Below are 11 crystals of two elements. For each, the volume per atom, maximum zone-centre phonon frequency without LO shift and minimum optical phonon frequency were calculated. The calculations used PBEsol in the unnamed code.

```
crystal              volume per atom (Å³)  max. phonon at Γ, no LO shift (cm⁻¹)  min. optical phonon at Γ (cm⁻¹)
GePb4 (R-3m)                       37.271                                   161                             13.4
SiO2 (Pa-3)                         7.353                                   806                            320.9
ThC12 (Fm-3m)                       7.261                                   982                           −679.4
TiF2 (fluorite)                    11.026                                   365                            310.6
Si4C (R3m)                         15.667                                   715                             77.8
Li2O (antifluorite)                 8.004                                   535                            443.5
WAs2 (I4/mmm)                      17.665                                   205                            132.4
Th5Sb3 (P6_3/mcm)                  29.449                                   165                             36.5
MoB (Cmcm)                         10.164                                   702                            207.4
AgSn3 (P-6m2)                      23.845                                   129                             23.9
CaSi2 (R-3m)                       21.879                                   419                            170.1
```

Where the volume per atom is larger, the maximum zone-centre phonon frequency without LO shift is mostly lower. Si4C is an exception. Its volume per atom is larger than that of Li2O, 15.667 Å³ against 8.004 Å³. Yet its maximum zone-centre phonon frequency without LO shift is higher, 715 cm⁻¹ against 535 cm⁻¹. For GePb4, the volume per atom is 37.271 Å³. No other crystal here reaches that. At the other end stands ThC12, with 7.261 Å³.

Read negative phonon frequencies in the table as imaginary. Where they occur, the structure is not stable in this form.